Comparing degree of spin polarisation near the Fermi level and maximum atomic spin moment across crystals of space group Cmmm

Here we have calculated the degree of spin polarisation near the Fermi level and maximum atomic spin moment for 10 crystals of space group Cmmm, using PW91 as the method and FLEUR as the program, and collected the results in a table. Before these calculations, the crystal structures had already been relaxed with a different method, PBEsol.

```
crystal,degree of spin polarisation (%),max. spin moment of an atom (μB)
MnAu3,29.18,3.91
Fe3Pd,66.52,2.70
Fe5Co3Ni2,39.20,2.54
CoAg3,59.70,1.80
Co2NiPd,74.21,1.80
Co3Pd,75.91,1.78
CoCu,64.27,1.64
CoRu,15.96,1.63
Ni3Pd,78.79,0.76
NbRuO4,18.09,0.20
```

Reading down the column, we find that the degree of spin polarisation near the Fermi level is highest for Ni3Pd, at 78.79 %, and lowest for CoRu, at 15.96 %. It is worth checking whether the maximum atomic spin moment and the degree of spin polarisation near the Fermi level are related, but in this table there is no clear connection between them. The maximum atomic spin moment of CoCu (1.64 μB) is almost equal to that of CoRu (1.63 μB), and yet their values of degree of spin polarisation near the Fermi level are clearly apart: 64.27 % for CoCu and 15.96 % for CoRu.